## A table of minimum direct gap and ionisation energy for sheets that contain sulfur

Each row of the table below is one of 8 sheets that contain sulfur. The columns give the minimum direct gap and ionisation energy, which we calculated with MS2 in GPAW 26.7.0. All structures had been relaxed with PBE+D3(BJ) before we ran the calculations described here.

\begin{tabular}{lrrr}
\hline
crystal & form & minimum direct gap (eV) & ionisation energy (eV) \\
\hline
Sb2S3 & 2 layers & 0.6 & 5.7 \\
GaInSeS & 4 layers & 1.2 & 5.8 \\
PtS2 & parallel, S over S & 1.8 & 6.2 \\
WSeS & 4 layers & 1.8 & 4.6 \\
InS & parallel, S over S & 1.9 & 6.4 \\
SnS2 & turned 180°, S over S & 2.1 & 7.0 \\
HfS2 & 3 layers & 2.1 & 6.6 \\
Al2SeS & single layer & 3.1 & 6.4 \\
\hline
\end{tabular}

As a rule, a larger minimum direct gap went along with a higher ionisation energy in this table. The rule was a tendency, and it had exceptions. The trend breaks for WSeS and GaInSeS. Although the minimum direct gap of WSeS is larger (1.8 eV, compared with 1.2 eV for GaInSeS), the ionisation energy of WSeS is lower (4.6 eV, compared with 5.8 eV). Of all the crystals, SnS2 had the highest ionisation energy (7.0 eV), while WSeS had the lowest (4.6 eV).